**Table of density and volume per atom for crystals of space group I4/mmm**

Calculations with HSE06 in the unnamed plane-wave code gave the density and volume per atom shown here. The table contains 13 crystals of space group I4/mmm. The mean atomic mass follows directly from the formula of each crystal.

<table>
<tr><th>crystal</th><th>mean atomic mass (u)</th><th>density (g/cm³)</th><th>volume per atom (Å³)</th></tr>
<tr><td>InTe</td><td>121.2</td><td>6.7</td><td>29.9</td></tr>
<tr><td>Pd8Mo</td><td>105.3</td><td>11.8</td><td>14.8</td></tr>
<tr><td>In8CoCuPd2</td><td>104.5</td><td>8.3</td><td>21.0</td></tr>
<tr><td>TiPd7</td><td>99.1</td><td>11.1</td><td>14.8</td></tr>
<tr><td>SrAg2Ge2</td><td>89.7</td><td>6.9</td><td>21.7</td></tr>
<tr><td>Ni4CuSn2Sb</td><td>82.2</td><td>8.3</td><td>16.4</td></tr>
<tr><td>SrCu2Ge2</td><td>72.0</td><td>6.4</td><td>18.7</td></tr>
<tr><td>BaO2</td><td>56.4</td><td>5.7</td><td>16.5</td></tr>
<tr><td>MoSi2</td><td>50.7</td><td>6.4</td><td>13.2</td></tr>
<tr><td>Cr2Al</td><td>43.7</td><td>5.9</td><td>12.2</td></tr>
<tr><td>NbAl3</td><td>43.5</td><td>4.6</td><td>15.7</td></tr>
<tr><td>VAl3</td><td>33.0</td><td>3.8</td><td>14.4</td></tr>
<tr><td>Al3GaP2N2</td><td>30.1</td><td>4.0</td><td>12.6</td></tr>
</table>

A higher mean atomic mass tends to go with a larger volume per atom. The rule does not hold for every pair. Pd8Mo and SrCu2Ge2 form an exception. The mean atomic mass of Pd8Mo is 105.3 u, against 72.0 u for SrCu2Ge2. The volume per atom of Pd8Mo is 14.8 Å³, which is smaller than the 18.7 Å³ of SrCu2Ge2. The 4 crystals that contain aluminium have a mean volume per atom of 13.7 Å³. The other crystals have a mean of 18.6 Å³.